### Table of mean nearest-neighbour distance, effective hole mass and band gap for crystals of space group Imm2

For 6 crystals of space group Imm2, the table lists mean nearest-neighbour distance, effective hole mass and band gap as calculated at the PBE level in VASP 6.6.1.

| crystal | mean nearest-neighbour distance (Å) | hole mass (mₑ) | band gap (eV) |
|---|---|---|---|
| Al2GaSb3 | 2.6942 | 0.1 | 0.695 |
| Al3Sb2As | 2.5611 | 0.2 | 1.013 |
| Ge5Se2S3 | 2.5374 | 0.1 | 0.639 |
| Al5As2P3 | 2.4035 | 0.3 | 1.468 |
| ScAlBi2O6 | 2.0547 | 1.3 | 1.705 |
| Si3Ge3N8 | 1.8695 | 0.8 | 2.103 |

Si3Ge3N8 has the largest band gap in the table, at 2.103 eV, and Ge5Se2S3 the smallest, at 0.639 eV. Where the band gap is larger, the effective hole mass tends to be larger too. Si3Ge3N8 and ScAlBi2O6 go against this: Si3Ge3N8 has the larger band gap of the two (2.103 eV against 1.705 eV), yet its effective hole mass is smaller (0.8 mₑ against 1.3 mₑ). As is usual with PBE, the calculated band gaps are likely smaller than the measured ones.